The table contains 7 crystals of four elements. For each crystal it shows the minimum optical phonon frequency and density, calculated with SevenNet-0+D3(BJ) in SevenNet 0.13.0.

\begin{tabular}{lrr}
\hline
crystal & min. optical phonon at Γ (cm⁻¹) & density (g/cm³) \\
\hline
LiTa2AuO6 (R3) & 37.56 & 9.39 \\
Hf2SiGeO8 (Imm2) & 83.88 & 7.62 \\
ZnCdHgTe3 (P3m1) & 20.39 & 6.48 \\
MgZnSn2O4 (P4mm) & -30.65 & 5.81 \\
ScAlGa2O6 (C2/m) & -86.05 & 4.99 \\
Ga4TeSeS2 (R3m) & 17.70 & 4.75 \\
TiP2O6F2 (P-3m1) & -39.64 & 2.81 \\
\hline
\end{tabular}

As a rule of thumb for this table, the higher the density, the higher the minimum optical phonon frequency. Not every pair of crystals follows it. The tendency does not hold for LiTa2AuO6 and Hf2SiGeO8. For LiTa2AuO6, the density is 9.39 g/cm³ and the minimum optical phonon frequency is 37.56 cm⁻¹. For Hf2SiGeO8, they are 7.62 g/cm³ and 83.88 cm⁻¹. So LiTa2AuO6 has the higher density but the lower minimum optical phonon frequency. Of all crystals in the table, Hf2SiGeO8 has the highest minimum optical phonon frequency and ScAlGa2O6 the lowest.

In the table of phonon frequencies, a negative value stands for an imaginary frequency. An imaginary frequency means that the structure is not stable in this form.